# Gap between filled and empty levels and maximum atomic spin moment computed for a set of point defects in crystals that contain oxygen

Below are calculated gap between filled and empty levels and maximum atomic spin moment for 7 point defects in crystals that contain oxygen. The method throughout is PBE, and the code is GPAW.

| crystal | crystal structure | defect | gap between filled and empty levels (eV) | max. spin moment of an atom (μB) |
|---|---|---|---|---|
| GeSnO4 | Cmmm | Cr-doped, cell of 24 atoms | 0.08 | 1.9 |
| ScInCdO4 | Imma | Cd vacancy, cell of 27 atoms | 0.06 | 0.3 |
| NaAlO2 | R-3m | Cd-doped, +1.2% biaxial strain in the (0001) plane, cell of 28 atoms | 0.00 | 0.1 |
| InFeO3 | R32 | Co-doped, cell of 40 atoms | 0.14 | 3.8 |
| BaTiO3 | Amm2 | 8.33% Cl | 0.00 | 0.3 |
| ZnCO3 | R-3c | Au-doped, cell of 30 atoms | 0.44 | 0.5 |
| GeSn3O8 | Immm | Sn vacancy (site 2 of 2), cell of 23 atoms | 0.00 | 0.4 |

Where the maximum atomic spin moment is larger, the gap between filled and empty levels is usually larger too. An exception to watch for is the Sn vacancy in GeSn3O8. Its maximum atomic spin moment of 0.4 μB is above the 0.3 μB of the Cd vacancy in ScInCdO4, and still its gap between filled and empty levels (0.00 eV) is smaller than that of the Cd vacancy in ScInCdO4 (0.06 eV).